## The band gap, surface energy and mean nearest-neighbour distance of films that contain oxygen

This table contains the band gap, surface energy and mean nearest-neighbour distance of 11 films that contain oxygen. All values were obtained from calculations with PBEsol in VASP.

| crystal | crystal structure | film | band gap (eV) | surface energy (J/m²) | mean nearest-neighbour distance (Å) |
|---|---|---|---|---|---|
| RbO(100) | Immm | 4.2 Å | 0.985 | 0.4 | 2.069 |
| TiNbO4(100) | Imm2 | 3.9 Å | 0.000 | 0.5 | 1.851 |
| InAgGe2O6(11-20) | R-3 | 5.2 Å | 0.864 | 0.5 | 1.864 |
| BaLa2ZrO6(001) | P2_1/c | 12.0 Å | 2.659 | 0.6 | 2.148 |
| Mo2As2O(0001) | R-3m | 12.6 Å | 0.000 | 0.7 | 2.098 |
| NiO2(110) | I4/m | 6.7 Å | 0.000 | 0.8 | 1.835 |
| TiO2(100) | P4_2/mnm | 6.9 Å | 2.139 | 0.9 | 1.869 |
| InAgO2(11-20) | R-3m | 9.9 Å | 0.440 | 0.9 | 2.067 |
| Hf2TiC2O(110) | I4/mmm | 9.1 Å | 0.000 | 1.5 | 2.142 |
| HfTiO4(001) | P2_1 | 5.0 Å | 2.627 | 2.5 | 1.934 |
| HfO2(010) | P2_1/c | 5.2 Å | 2.006 | 2.7 | 1.963 |

Of the crystals in the table, HfO2(010) has the highest surface energy (2.7 J/m²) and RbO(100) the lowest (0.4 J/m²). Within this table, the surface energy and the band gap show no clear relation to each other. The 3 crystals that contain hafnium have a mean surface energy of 2.2 J/m², against 0.7 J/m² for the remaining crystals.